# Crystals of space group F-43m, minimum direct gaps from calculation

For 7 crystals of space group F-43m, minimum direct gaps were computed at the PBEsol+U level using SIESTA 5.4.2 and are summarized in the table. Input structures were relaxed with r2SCAN in a separate step. Unlike the other columns, the mean atomic mass follows from the chemical formula rather than from calculation.

| crystal | minimum direct gap (eV) | mean atomic mass (u) |
|---|---|---|
| GeCO4 | 3.36 | 24.77 |
| SiGeO4 | 4.39 | 27.45 |
| TiGeO4 | 4.39 | 30.75 |
| NaYCo4O8 | 1.92 | 33.97 |
| NaLaCo4O8 | 1.98 | 37.54 |
| NaLuCo4O8 | 1.85 | 40.12 |
| GeSnO4 | 1.83 | 42.56 |

Averaged over the 4 crystals that contain germanium, the minimum direct gap is 3.49 eV. The other crystals average 1.92 eV. A higher mean atomic mass is mostly accompanied by a smaller minimum direct gap. TiGeO4 deviates from this trend: its mean atomic mass (30.75 u) exceeds that of GeCO4 (24.77 u), yet its minimum direct gap (4.39 eV) is larger than that of GeCO4 (3.36 eV).